**Volume per atom, degree of spin polarisation near the Fermi level and maximum atomic spin moment for a set of crystals that contain platinum**

The table below lists the volume per atom, degree of spin polarisation near the Fermi level and maximum atomic spin moment of 9 crystals that contain platinum, which we calculate with r2SCAN in VASP 6.6.1. The mean atomic mass is given by the formula and is not a calculated result.

| crystal | volume per atom (Å³) | degree of spin polarisation (%) | mean atomic mass (u) | max. spin moment of an atom (μB) |
|---|---|---|---|---|
| GdPt3 (Cu3Au type) | 17.5 | 0.68 | 186 | 6.79 |
| MnPtSn (P4_2/mmc) | 20.3 | 5.24 | 123 | 4.24 |
| MnPtGe (P4_2/mmc) | 17.8 | 3.70 | 108 | 4.15 |
| MnCoPdPt (Pmmm) | 14.1 | 53.78 | 104 | 3.99 |
| MnFeNi3Pt3 (P-4m2) | 13.1 | 31.83 | 109 | 3.94 |
| FePd2Pt (Heusler) | 14.8 | 37.24 | 116 | 3.50 |
| Co3Ni2Pt2 (I4/mmm) | 12.2 | 68.23 | 98 | 2.06 |
| VPtSi (half-Heusler) | 16.2 | 100.00 | 91 | 1.11 |
| NiPt (P4/mmm) | 13.0 | 61.23 | 127 | 0.92 |

- The volume per atom ranges from 12.2 Å³ for Co3Ni2Pt2 to 20.3 Å³ for MnPtSn.
- Crystals with a larger maximum atomic spin moment tend to have a larger volume per atom as well, though the relation is not strict.
- The tendency does not hold for MnFeNi3Pt3 and VPtSi. With 3.94 μB against 1.11 μB, MnFeNi3Pt3 has the larger maximum atomic spin moment, yet its volume per atom is smaller: 13.1 Å³ against 16.2 Å³.
- The 3 crystals that contain nickel have a mean volume per atom of 12.8 Å³, the others a mean of 16.8 Å³.